Calculations with HSEsol, run in VASP 6.6.1, provide the band gaps of the 9 crystals that contain selenium listed below. The crystal structures used in these calculations had previously been relaxed with PBEsol. The column for mean atomic mass follows from the formula of each crystal and does not depend on the calculations.

| crystal | mean atomic mass (u) | band gap (eV) |
|---|---|---|
| Zn3TeSe2 (P-3m1) | 80.3 | 0.000 |
| ZnSn4Te4Se (R3m) | 113.0 | 0.000 |
| CsNa2CuSe2 (P4mm) | 66.7 | 1.273 |
| Cd2TeSe (R3m) | 107.8 | 0.965 |
| LiZnPTeSe3 (P1) | 66.8 | 1.925 |
| ZrSeO (P4/nmm) | 62.1 | 1.194 |
| In5CuSe8 (P-42m) | 90.7 | 1.018 |
| Mg2CrSeO8 (Amm2) | 25.6 | 3.825 |
| GaInCu2Se4 (I-42m) | 78.4 | 0.772 |

As a rule, those crystals whose mean atomic mass is higher have a band gap that is smaller. Not every pair follows the trend. Cd2TeSe, whose mean atomic mass is higher than that of Zn3TeSe2 (107.8 u versus 80.3 u), has a band gap of 0.965 eV, which is larger than the 0.000 eV found for Zn3TeSe2.